Point defects in crystals that contain cadmium compared by maximum shift of a host atom and outward shift of the neighbours

The table below lists the maximum shift of a host atom and outward shift of the neighbours of 12 point defects in crystals that contain cadmium, all calculated with Stillinger-Weber in LAMMPS.

| crystal | crystal structure | defect | max. shift of a host atom (Å) | mean outward shift of neighbours (Å) |
|---|---|---|---|---|
| HgCdTe2 | R3m | Hg vacancy (site 2 of 2), cell of 31 atoms | 0.60 | −0.577 |
| Zn2CdHgS4 | P3m1 | Zn-on-Cd antisite, cell of 32 atoms | 0.14 | −0.111 |
| ZnCd2HgTe4 | P3m1 | Hg-on-Zn antisite, cell of 32 atoms | 0.13 | 0.106 |
| Zn3CdS4 | P-43m | Cd-on-Zn antisite, cell of 32 atoms | 0.13 | 0.125 |
| Zn3CdHg3Te7 | R3m | Hg-on-Zn antisite (site 1 of 3), cell of 42 atoms | 0.12 | 0.112 |
| ZnCdHg2Te4 | I-4 | Zn-on-Hg antisite (site 2 of 2), cell of 32 atoms | 0.11 | −0.108 |
| Cd3SeS2 | Cm | Se vacancy (site 1 of 2), cell of 35 atoms | 0.06 | −0.040 |
| Cd2SeS | R3m | S-on-Se antisite, cell of 28 atoms | 0.06 | −0.058 |
| Zn4CdHgTe6 | P3m1 | Hg-on-Te antisite (site 1 of 6), cell of 36 atoms | 0.04 | −0.022 |
| Cd4SeS3 | P3m1 | Cd vacancy (site 1 of 4), cell of 31 atoms | 0.02 | 0.008 |
| Cd3HgSe4 | P-43m | Cd-on-Hg antisite, cell of 32 atoms | 0.01 | −0.009 |
| CdHg3Te4 | Pmm2 | Cd-on-Hg antisite (site 1 of 4), cell of 32 atoms | 0.01 | 0.005 |

The outward shift of the neighbours does not follow the maximum shift of a host atom in any recognisable way in this set.